Using VASP at the PBE level, I obtained the transverse speed of sound, volume per atom and shear modulus of 10 crystals that contain sulfur, as listed below.

| crystal | structure | transverse speed of sound (km/s) | volume per atom (Å³) | shear modulus (GPa) |
|---|---|---|---|---|
| Si2Te3S | C2 | 1.66 | 32.5 | 11.01 |
| ZnCdHg2SeS3 | Pmm2 | 1.73 | 25.7 | 18.13 |
| NbAg3S4 | P-43m | 1.74 | 28.2 | 12.12 |
| ZnCd2HgS4 | P3m1 | 1.89 | 24.8 | 18.50 |
| Zn3TeSeS | P3m1 | 2.30 | 24.3 | 26.21 |
| Sr4Se3S | Pm-3m | 2.59 | 30.4 | 28.33 |
| MgZn2Se2S | P-3m1 | 2.69 | 18.9 | 36.37 |
| Zn2SO | P-4m2 | 2.76 | 15.9 | 35.51 |
| LiBS2 | I-42d | 4.14 | 14.9 | 39.21 |
| Mg3SO2 | P-3m1 | 4.71 | 12.1 | 69.25 |

In most cases, the crystal with the higher shear modulus also has the higher transverse speed of sound. One counterexample is ZnCdHg2SeS3 compared with NbAg3S4. Its shear modulus is higher (18.13 GPa versus 12.12 GPa), while its transverse speed of sound is lower (1.73 km/s versus 1.74 km/s). I find the highest transverse speed of sound for Mg3SO2 (4.71 km/s) and the lowest for Si2Te3S (1.66 km/s).